For 13 crystals that contain boron we collect here the net spin moments per atom, obtained from calculations with LDA in Quantum ESPRESSO. The geometries used here come from an earlier relaxation with PBE. The mean atomic mass is included for reference. It comes from the formula, not from the calculations.

```
crystal          mean atomic mass (u)  net moment per atom (μB)
MnWB8 (P2/m)                    32.53                      0.06
FeCoB2 (Amm2)                   34.10                      0.19
FeNiB2 (I-4m2)                  34.04                      0.23
CrMoB4 (Immm)                   31.86                      0.23
FeCoB2 (Pmn2_1)                 34.10                      0.27
FeNi3B2 (Fmm2)                  42.26                      0.32
MnCoB2 (Amm2)                   33.87                      0.33
TiMn2B6 (R-3m)                  24.73                      0.37
FeMoB2 (I4_1md)                 43.35                      0.42
FePt3B2 (Fmm2)                 110.45                      0.42
MnMoB2 (I4_1md)                 43.13                      0.42
AlFe2B2 (Cmmm)                  32.06                      0.49
MnB2 (P6/mmm)                   25.52                      0.58
```

In this set, no crystal exceeds MnB2 in net spin moment per atom (0.58 μB), and none falls below MnWB8 (0.06 μB). Knowing the net spin moment per atom of a crystal here tells us little about its mean atomic mass, since the two do not appear to be related in any clear way.